For 11 crystals that contain nickel we compute the density of states near the Fermi level and mean nearest-neighbour distance with PBE, using the unnamed code, and collect the results in the table below.

| crystal | DOS within 0.2 eV of the Fermi level (states/eV per atom) | mean nearest-neighbour distance (Å) |
|---|---|---|
| NiAgO2 (R-3m) | 0.5 | 2.002 |
| CoNi2Si6 (I4/mmm) | 0.2 | 2.324 |
| NiPdSi2 (Pmn2_1) | 0.3 | 2.357 |
| NiSi2 (fluorite) | 0.3 | 2.357 |
| NiPtSi2 (Pmn2_1) | 0.3 | 2.366 |
| NiPd2PtGe4 (Pm) | 0.3 | 2.468 |
| TiAl2CoNi2 (Amm2) | 0.7 | 2.471 |
| ZnNi2Ge (Heusler) | 0.5 | 2.518 |
| Ni2Cu5 (R-3m) | 0.6 | 2.526 |
| MnAl2Ni (P4/mmm) | 0.5 | 2.526 |
| TiAlNi (P3m1) | 1.1 | 2.566 |

Crystals with a larger mean nearest-neighbour distance mostly have a higher density of states near the Fermi level as well. NiPtSi2 and NiAgO2 depart from the trend. With a mean nearest-neighbour distance of 2.366 Å, NiPtSi2 exceeds NiAgO2 (2.002 Å), yet the density of states near the Fermi level of NiPtSi2, 0.3 states/eV per atom, is lower than that of NiAgO2, 0.5 states/eV per atom. TiAlNi shows the largest mean nearest-neighbour distance in the table (2.566 Å), while NiAgO2 shows the smallest (2.002 Å). For NiPd2PtGe4 the mean nearest-neighbour distance is 2.468 Å, for TiAl2CoNi2 it is 2.471 Å, almost the same. The density of states near the Fermi level, in contrast, differs clearly: 0.3 states/eV per atom and 0.7 states/eV per atom.